Table of Poisson's ratio and density: crystals that contain indium

For 11 crystals that contain indium, SevenNet calculations at the SevenNet-0 level give the Poisson's ratio and density shown below.

```
crystal,structure,Poisson's ratio,density (g/cm³)
NaInSe,P4/mmm,0.238,3.63
AlGaInP3,P3m1,0.319,3.73
AlIn2As2P,I-4m2,0.308,4.61
Mg3In2SiO8,Cm,0.323,4.62
AlGaInAs3,P3m1,0.317,4.72
AlGaInSb3,P3m1,0.348,4.96
In3As2P,C222_1,0.314,5.13
Sc3In2N5,C2/m,0.284,5.97
In2Cd3GeO8,Cm,0.386,6.42
AlInAu,half-Heusler,0.442,8.62
LuGaIn2,P4/mmm,0.403,8.66
```

The Poisson's ratio is highest for AlInAu, at 0.442, and lowest for NaInSe, at 0.238. A higher density tends to go with a higher Poisson's ratio. Compare Sc3In2N5 with AlGaInP3. With 5.97 g/cm³, Sc3In2N5 has the higher density (against 3.73 g/cm³), yet its Poisson's ratio of 0.284 is lower than the 0.319 of AlGaInP3. Replacing one element by its heavier group neighbours gives no steady trend in Poisson's ratio: AlGaInP3 0.319, AlGaInAs3 0.317, AlGaInSb3 0.348.

Calculations of this kind leave open whether all these crystals can be made. Some of them exist only on paper.